### Screening of crystals that contain hydrogen: band gap and elastic constant C12

The table below lists the band gap and elastic constant C12 of 13 crystals that contain hydrogen, calculated with PBEsol in VASP.

| crystal | structure | band gap (eV) | C12 (GPa) |
|---|---|---|---|
| Cs2HF | R-3m | 3.142 | 9.53 |
| LiH | rock salt | 2.724 | 10.39 |
| NaH | rock salt | 3.604 | 12.28 |
| K2MgH4 | I4/mmm | 3.336 | 13.55 |
| KHBr2 | I4/mcm | 4.397 | 13.67 |
| Cs2LiGaH6 | P-3m1 | 1.479 | 15.29 |
| BaHI | P4/nmm | 2.416 | 22.59 |
| BaHF | half-Heusler | 3.634 | 31.84 |
| CaHF | P4/nmm | 2.437 | 48.69 |
| VSnH | P-6m2 | 0.000 | 78.67 |
| NbH2 | fluorite | 0.000 | 144.47 |
| Zr3TiH8 | I4/mmm | 0.000 | 153.94 |
| NiH | rock salt | 0.000 | 176.24 |

On the whole, a larger band gap is accompanied by a lower elastic constant C12. An exception is KHBr2. Its band gap (4.397 eV) is larger than that of Cs2HF (3.142 eV), yet its elastic constant C12, 13.67 GPa, is higher than the 9.53 GPa of Cs2HF.